### Table of band gap and elastic constant C12 for crystals of space group P6_3/m

For 7 crystals of space group P6_3/m, the table gives the band gap and elastic constant C12 as calculated with r2SCAN in the unnamed code.

| crystal | band gap (eV) | C12 (GPa) |
|---|---|---|
| Si3N4 | 5.0 | 198 |
| Ge3N4 | 2.7 | 164 |
| Sn3N4 | 0.5 | 113 |
| Nb3Se4 | 0.0 | 38 |
| Ge3Sb4 | 0.0 | 20 |
| Nb3Te4 | 0.0 | 32 |
| Nb3S4 | 0.0 | 44 |

Most crystals that have a higher elastic constant C12 also show a larger band gap. Averaging the elastic constant C12 gives 158 GPa over the 3 crystals that contain nitrogen and 34 GPa over the others.

Along Nb3S4 44 GPa, Nb3Se4 38 GPa, Nb3Te4 32 GPa, where one element moves down its group, the elastic constant C12 falls step by step. At the top of the range for elastic constant C12 stands Si3N4 with 198 GPa. At the bottom stands Ge3Sb4 with 20 GPa.